The table below holds calculated values of outward shift of the neighbours and maximum shift of a host atom for 7 point defects in crystals that contain silicon. All of them come from SevenNet-l3i5 runs in SevenNet.

```
crystal	crystal structure	defect	mean outward shift of neighbours (Å)	max. shift of a host atom (Å)
TiTaSi4	F222	Ta-on-Ti antisite, cell of 36 atoms	0.007	0.03
CoNiSi4	C2/m	Ni-on-Si antisite (next to 1 Co and 3 Ni), cell of 36 atoms	0.140	0.16
HfTiSi4	F222	Si vacancy (14-fold site), cell of 35 atoms	-0.021	0.19
Si3Ge3N8	R-3m	N vacancy (next to 1 Ge and 3 Si), cell of 27 atoms	0.022	0.20
Zn2SiO4	I-42d	O vacancy, cell of 27 atoms	-0.134	0.35
SiGe2Pb	Pmn2_1	Pb-on-Si antisite, cell of 32 atoms	0.298	0.36
Pt6SiGe2	P-62m	Si-on-Pt antisite (11-fold site), cell of 27 atoms	-0.019	1.15
```

The outward shift of the neighbours ranges from -0.134 Å for the O vacancy in Zn2SiO4 to 0.298 Å for the Pb-on-Si antisite in SiGe2Pb. Knowing the maximum shift of a host atom tells us little about the outward shift of the neighbours here.